### Crystals that contain oxygen: calculated bulk modulus, density and shear modulus

All values of bulk modulus, density and shear modulus in the table refer to 16 crystals that contain oxygen and were computed with MACE 0.3.16 at the MACE-MPA-0 level.

```
crystal            bulk modulus (GPa)  density (g/cm³)  shear modulus (GPa)
KLi2AuO2 (Ama2)                 26.71            5.002                  6.5
Y2Tl2S3O (Pm)                   30.72            5.776                 16.4
KNaPd4O6 (R3m)                  46.06            4.872                 14.9
K2TiO3 (Immm)                   73.61            3.446                 44.0
MgBi2O6 (P-42_1m)              107.97            7.186                 45.1
CrIn2O4 (spinel)               111.58            5.994                 33.6
ScHO (Fddd)                    120.22            3.071                 64.1
La2YScO6 (Amm2)                124.28            5.492                 49.1
Sr2SnPbO6 (Fm-3m)              129.22            6.680                 39.2
ScInGe2O7 (C2)                 134.21            4.779                 50.1
MnZn3O4 (Pm-3m)                166.88            6.176                 53.0
LiGaO2 (P4/mmm)                171.21            5.203                116.2
MgPt6PbO8 (Pm-3)               184.03           12.825                 61.2
Hf2SiGeO8 (Pmmm)               205.81            7.433                105.0
ZrO2 (fluorite)                231.11            5.964                 82.0
TaIrO4 (P2_1/c)                262.46           11.408                 91.3
```

The shear modulus and the bulk modulus tend to increase together, so that crystals whose shear modulus is higher mostly show a higher bulk modulus. Not all pairs follow the trend. For ScHO, the shear modulus is higher than for ScInGe2O7 (64.1 GPa against 50.1 GPa), while the bulk modulus of ScHO (120.22 GPa) is lower than that of ScInGe2O7 (134.21 GPa).